## Data for crystals of three elements: volume per atom and maximum zone-centre phonon frequency without LO shift

For 8 crystals of three elements, the volume per atom and maximum zone-centre phonon frequency without LO shift were calculated with SevenNet-0, using SevenNet. The values are given in the table below.

| crystal | structure | volume per atom (Å³) | max. phonon at Γ, no LO shift (cm⁻¹) |
|---|---|---|---|
| MgNb2O6 | P4_2/mnm | 11.91 | 813.2 |
| ZnPbSe2 | R-3m | 24.30 | 156.6 |
| WSiC2 | P-4m2 | 11.52 | 685.4 |
| Hf3NbAl12 | Im-3m | 16.78 | 292.5 |
| Li2CdSi | Heusler | 15.87 | 309.7 |
| HfVO4 | I-4m2 | 12.83 | 573.6 |
| AlCuF4 | R-3m | 10.75 | 638.2 |
| Si2Ge3Sn3 | P3m1 | 27.34 | 386.9 |

- The largest volume per atom in the table is found for Si2Ge3Sn3 (27.34 Å³), the smallest for AlCuF4 (10.75 Å³).
- For most entries, a higher maximum zone-centre phonon frequency without LO shift is accompanied by a smaller volume per atom.
- MgNb2O6 and AlCuF4 run against this tendency. Although MgNb2O6 has the higher maximum zone-centre phonon frequency without LO shift (813.2 cm⁻¹, compared with 638.2 cm⁻¹ for AlCuF4), its volume per atom of 11.91 Å³ is larger than the 10.75 Å³ of AlCuF4.